**Calculated band gap and effective hole mass of crystals that contain lithium**

For each of 13 crystals that contain lithium, the band gap and effective hole mass were calculated using PBEsol as implemented in VASP, and the results are collected in the following table.

| crystal | band gap (eV) | hole mass (mₑ) |
|---|---|---|
| LiIn5Te8 (C2) | 0.43 | 0.23 |
| LiGaSe2 (P-3m1) | 0.59 | 0.40 |
| Li2AlGaSe4 (Pc) | 2.33 | 0.48 |
| LiGaSe2 (Pna2_1) | 2.15 | 0.53 |
| Li2HgI4 (P-42m) | 1.52 | 0.59 |
| LiNbS3 (R3c) | 0.61 | 0.63 |
| NaLiHf4Bi2O12 (Pm) | 3.44 | 0.93 |
| Li4Ti2SiGeO10 (P-4m2) | 3.46 | 1.51 |
| SrLi2Nb2O7 (I4/mmm) | 1.55 | 1.61 |
| LiHfTiBiO6 (R3) | 2.63 | 2.17 |
| LiNbZnO4 (P4_122) | 2.87 | 2.42 |
| NaLi3H8N4 (C2) | 2.62 | 2.85 |
| LiScAs2O7 (C2) | 3.59 | 3.71 |

The effective hole mass and the band gap are positively correlated in this set, in that a larger effective hole mass usually goes together with a larger band gap. A comparison of NaLi3H8N4 and Li4Ti2SiGeO10 runs against this tendency. NaLi3H8N4 has the larger effective hole mass of the two (2.85 mₑ against 1.51 mₑ), while its band gap (2.62 eV) is smaller than that of Li4Ti2SiGeO10 (3.46 eV). Another such case involves LiNbS3 and Li2AlGaSe4. Here LiNbS3 has the larger effective hole mass (0.63 mₑ versus 0.48 mₑ), whereas its band gap (0.61 eV) is smaller than that of Li2AlGaSe4 (2.33 eV). The band gap ranges from 0.43 eV for LiIn5Te8 to 3.59 eV for LiScAs2O7. With PBEsol, calculated band gaps typically fall below measured ones.